## Lattice parameter a and formation energy calculated for crystals of the WC type

Listed here are 13 crystals of the WC type together with their lattice parameter a and formation energy, which were obtained from MACE-MPA-0 calculations in MACE. As for the mean atomic mass, it is fixed by the formula and does not depend on the calculations.

```
crystal  mean atomic mass (u)  a (Å)  formation energy (eV/atom)
CoW                       121  2.701                      0.2585
FePt                      125  2.751                     −0.1252
FeNi                       57  2.530                      0.0152
HfGa                      124  3.164                     −0.2623
HfCr                      115  3.097                      0.4241
MgAl                       26  3.064                      0.0366
IrMo                      144  2.772                     −0.2046
VAl                        39  2.763                     −0.1326
TiP                        39  3.326                     −1.0786
TaCu                      122  2.767                      0.2836
CuRh                       83  2.672                      0.0696
AgAu                      152  2.933                     −0.0394
GaSb                       96  3.336                      0.1361
```

Comparing the formation energy with the lattice parameter a across the table reveals no systematic trend. Among these crystals, GaSb has the largest lattice parameter a, 3.336 Å, and FeNi the smallest lattice parameter a, 2.530 Å.